Computed minimum optical phonon frequency and electronic permittivity of crystals that contain carbon

Using r2SCAN within the unnamed code, we calculated the minimum optical phonon frequency and electronic permittivity of 11 crystals that contain carbon. The results are collected in the table.

```
crystal  structure  min. optical phonon at Γ (cm⁻¹)  electronic relative permittivity
HfSi4C5        I-4                              208                              8.50
Mg2C3         Pnnm                              110                              5.15
MgBeC4        Cmmm                             -382                              4.66
BaC2          C2/m                               42                              3.37
AgCSN          R3m                               51                              3.36
CO2         P2_1/c                             -214                              3.28
K4GeCS6      P-62m                               21                              3.25
ZnCO3         R-3c                              154                              3.24
CO2         P6_222                             -261                              3.16
KCaCO3F      P-6m2                              122                              2.33
KSrCO3F      P-6m2                               65                              2.25
```

The highest electronic permittivity in the table, 8.50, belongs to HfSi4C5, and the lowest, 2.25, to KSrCO3F. For the crystals listed, the minimum optical phonon frequency shows no evident dependence on the electronic permittivity. The electronic permittivity of CO2 (P2_1/c) (3.28) is close to that of ZnCO3 (3.24), whereas their minimum optical phonon frequency values, -214 cm⁻¹ and 154 cm⁻¹, are distinctly different. The mean electronic permittivity is 2.85 for the 5 crystals that contain oxygen and 4.71 for all others. The phonon frequencies are tabulated with imaginary values reported as negative numbers. Any such value signals that the structure is not stable in this configuration.